For 6 crystals that contain titanium, the c-axis product of resistivity and mean free path, c-axis Drude plasma energy and mean nearest-neighbour distance were calculated with PBEsol using VASP 6.6.1, and the results are given below.

| crystal | structure | c-axis product of resistivity and mean free path (×10⁻¹⁶ Ω m²) | c-axis Drude plasma energy (eV) | mean nearest-neighbour distance (Å) |
|---|---|---|---|---|
| Zr2TiN3 | P-3m1 | 7.228 | 7.60 | 2.207 |
| Ti2VFe3 | P-3m1 | 9.108 | 4.12 | 2.473 |
| Ti3Cu2Mo | P4/mmm | 13.356 | 3.65 | 2.640 |
| TiAg | P-3m1 | 15.401 | 3.02 | 2.802 |
| Ti2Ru3Mo | P4/mmm | 15.705 | 3.73 | 2.616 |
| TiNbGe | P3m1 | 71.681 | 1.41 | 2.724 |

Among the listed crystals, the mean nearest-neighbour distance of TiAg is largest and that of Zr2TiN3 is smallest, with 2.802 Å and 2.207 Å respectively. In general, a larger mean nearest-neighbour distance goes with a lower c-axis Drude plasma energy in this table, although the relation does not hold for every pair. One deviation is found for TiAg and TiNbGe. The mean nearest-neighbour distance is 2.802 Å for TiAg and 2.724 Å for TiNbGe, while the c-axis Drude plasma energy is 3.02 eV and 1.41 eV, so the c-axis Drude plasma energy of TiAg is higher despite its larger mean nearest-neighbour distance.